Below are the volume per atom and elastic constant C11 of 14 crystals of space group P-3m1, obtained from PET-OMat-S calculations in UPET.

| crystal | volume per atom (Å³) | C11 (GPa) |
|---|---|---|
| WMo3N4 | 10.13 | 592.70 |
| Y2InN3 | 14.16 | 294.67 |
| BaSrPt2P2 | 23.50 | 144.59 |
| HfNbN2 | 11.28 | 510.77 |
| Ag2Au3Pd4Sn3 | 18.11 | 147.56 |
| Cs2BaHfS4 | 31.16 | 44.66 |
| Sc5VN6 | 11.00 | 405.93 |
| Fe2Co3Pt | 12.15 | 320.14 |
| FeNiTe2 | 17.78 | 181.79 |
| Mg2ZnTeSe2 | 22.26 | 62.95 |
| GeSn2Te2Se | 29.15 | 72.94 |
| Ni2Ag3 | 16.36 | 131.02 |
| MnCdTe2 | 26.78 | 64.91 |
| VMnAs2 | 15.85 | 132.59 |

- Among these crystals, the elastic constant C11 is highest for WMo3N4 (592.70 GPa) and lowest for Cs2BaHfS4 (44.66 GPa).
- The volume per atom broadly decreases as the elastic constant C11 increases across the table.
- The trend does not hold for BaSrPt2P2 relative to Ni2Ag3. The elastic constant C11 is higher for BaSrPt2P2 (144.59 GPa) than for Ni2Ag3 (131.02 GPa), while the volume per atom is larger for BaSrPt2P2 (23.50 Å³) than for Ni2Ag3 (16.36 Å³).
- A mean elastic constant C11 of 451.02 GPa is found for the 4 crystals that contain nitrogen, compared with 130.31 GPa for all others.